**Table of calculated maximum atomic spin moment, outward shift of the neighbours and maximum gap near the Fermi level: point defects in crystals that contain aluminium**

The values in this table come from PBE calculations in VASP and cover the maximum atomic spin moment, outward shift of the neighbours and maximum gap near the Fermi level of 7 point defects in crystals that contain aluminium.

\begin{tabular}{lrrrrr}
\hline
crystal & crystal structure & defect & max. spin moment of an atom (μB) & mean outward shift of neighbours (Å) & max. gap near the Fermi level (eV) \\
\hline
AlGaIn2O6 & P-6m2 & In vacancy, cell of 29 atoms & 0.3 & 0.25 & 1.696 \\
Al3GaO6 & Cm & Al vacancy (site 3 of 3), cell of 29 atoms & 0.5 & 0.24 & 3.707 \\
Al5GaN6 & R3 & Al vacancy (site 1 of 3), cell of 47 atoms & 0.4 & 0.22 & 2.684 \\
AlBN2 & R3m & B vacancy, cell of 27 atoms & 0.3 & 0.19 & 2.155 \\
Hf2VAlO8 & I-4 & Hf vacancy (site 1 of 2), cell of 23 atoms & 0.6 & 0.19 & 1.467 \\
ScAlN2 & R3m & Sc vacancy, cell of 27 atoms & 0.5 & 0.12 & 1.987 \\
GaAlN2 & C222 & N vacancy, −0.5\% biaxial strain in the (110) plane, cell of 31 atoms & 0.1 & -0.04 & 2.054 \\
\hline
\end{tabular}

The outward shift of the neighbours does not follow the maximum gap near the Fermi level in any clear way here. Among the 3 crystals that contain oxygen, the mean outward shift of the neighbours is 0.23 Å, against 0.12 Å for all other entries.